The table holds calculated minimum direct gap and lattice thermal conductivity at 300 K. It covers 7 crystals that contain oxygen. The calculations used PBEsol in Quantum ESPRESSO.

| crystal | minimum direct gap (eV) | lattice thermal conductivity at 300 K (W/(m K)) |
|---|---|---|
| LiPbBO4 (I-4) | 1.74 | 6.64 |
| CaSiO3 (R-3c) | 3.77 | 5.04 |
| CaLi2GeO4 (I-42m) | 4.39 | 6.82 |
| NaScO2 (R-3m) | 4.72 | 11.68 |
| SiO2 (I-42d) | 5.80 | 9.26 |
| CaLi2SiO4 (I-42m) | 5.86 | 7.11 |
| LiSiBO4 (I-4) | 7.00 | 24.74 |

In most cases a larger minimum direct gap goes with a higher lattice thermal conductivity at 300 K. This is a tendency, not a law. An exception: CaLi2SiO4 has a larger minimum direct gap than NaScO2 (5.86 eV against 4.72 eV). Its lattice thermal conductivity at 300 K is lower all the same (7.11 W/(m K) against 11.68 W/(m K)). Of all entries, LiSiBO4 has the highest lattice thermal conductivity at 300 K: 24.74 W/(m K). At the other end is CaSiO3, with 5.04 W/(m K).